Calculated minimum direct gap, electron affinity and ionisation energy of films with (111) faces that contain silicon

This table contains 6 films with (111) faces that contain silicon. Their minimum direct gap, electron affinity and ionisation energy were not taken from experiment but calculated with PBEsol in Quantum ESPRESSO.

```
crystal     crystal structure                               film  minimum direct gap (eV)  electron affinity (eV)  ionisation energy (eV)
Mg2Si(111)       antifluorite                             14.6 Å                      1.2                    2.95                    3.33
Si3F(111)                   –    9 Å, H-capped, F at the surface                      1.3                    5.80                    6.56
Si3Br(111)                  –  10 Å, H-capped, Br at the surface                      1.3                    4.59                    5.35
Si3Cl(111)                  –   9 Å, H-capped, Cl at the surface                      1.4                    4.85                    5.66
Si(111)               diamond                   15.8 Å, H-capped                      1.6                    3.93                    4.71
Si3H(111)                   –    9 Å, H-capped, H at the surface                      1.7                    3.80                    4.81
```

When the crystals are ordered by minimum direct gap, the values of the ionisation energy show no clear trend. The minimum direct gap ranges from 1.2 eV for Mg2Si(111) to 1.7 eV for Si3H(111).